Computed substitution energy and gap between filled and empty levels of point defects in crystals that contain oxygen

We report the substitution energy and gap between filled and empty levels of 7 point defects in crystals that contain oxygen. Each value was calculated with r2SCAN, as implemented in VASP 6.6.1.

| crystal | crystal structure | defect | substitution energy (eV) | gap between filled and empty levels (eV) |
|---|---|---|---|---|
| ZrO2 | P4_2/nmc | Cd-doped, cell of 48 atoms | 11.68 | 0.0 |
| YClO | P4/nmm | Sr-doped, cell of 24 atoms | 4.14 | 0.0 |
| Sr3V2O8 | R-3m | Ti-doped, cell of 26 atoms | 1.80 | 0.0 |
| Sc2GaInO6 | R3 | Si-doped, cell of 40 atoms | 0.31 | 0.0 |
| CdSnO3 | Pnma | Bi-doped, cell of 40 atoms | 3.10 | 0.0 |
| ZnO | wurtzite | Co-doped, cell of 48 atoms | 1.10 | 0.1 |
| Ba2ZrO4 | I4/mmm | Sr-doped, cell of 35 atoms | 0.10 | 3.6 |

Cd-doped ZrO2 has the highest substitution energy in the table, and Sr-doped Ba2ZrO4 has the lowest substitution energy. A larger gap between filled and empty levels is, in most cases, accompanied by a lower substitution energy. The trend does not hold for Co-doped ZnO and Si-doped Sc2GaInO6. Although the gap between filled and empty levels of Co-doped ZnO is larger (0.1 eV compared with 0.0 eV), its substitution energy is higher, at 1.10 eV against 0.31 eV.